**Crystals of space group P-62m: calculated density, lattice parameter a and formation energy**

Using the unnamed code at the LDA level, we calculated the density, lattice parameter a and formation energy of 13 crystals of space group P-62m. The results are tabulated below.

```
crystal,density (g/cm³),a (Å),formation energy (eV/atom)
TaN,14.711,5.1480,-1.54
PdIrSi,13.214,6.2296,-0.57
PdPtSi,13.127,6.3741,-0.77
TaP,10.234,6.1072,-0.39
Pd2Si,9.836,6.4146,-0.77
CoPdSi,8.998,5.8794,-0.58
NiPdSi,8.920,6.0310,-0.71
NbMnGe,8.890,6.3793,-0.38
NbN,8.027,5.1653,-1.52
CoSb6Se2,7.578,7.9745,0.13
CoSb6S2,7.183,7.8155,0.14
CoAs6Te2,6.983,7.5727,0.20
CoP6Te2,4.914,7.9955,0.33
```

At 7.9955 Å, the lattice parameter a of CoP6Te2 is the largest in the set. At the other end, TaN has a lattice parameter a of 5.1480 Å. Sorting the table by formation energy shows the lattice parameter a generally increasing as well, with some exceptions. The tendency does not hold for TaP and Pd2Si. The formation energy is -0.39 eV/atom for TaP and -0.77 eV/atom for Pd2Si, while the lattice parameter a is 6.1072 Å and 6.4146 Å respectively, so the lattice parameter a of TaP is smaller. The 5 crystals that contain cobalt have a mean lattice parameter a of 7.4475 Å, compared with 5.9811 Å for the rest.

As LDA generally underestimates volumes slightly, the densities it gives are usually a little high.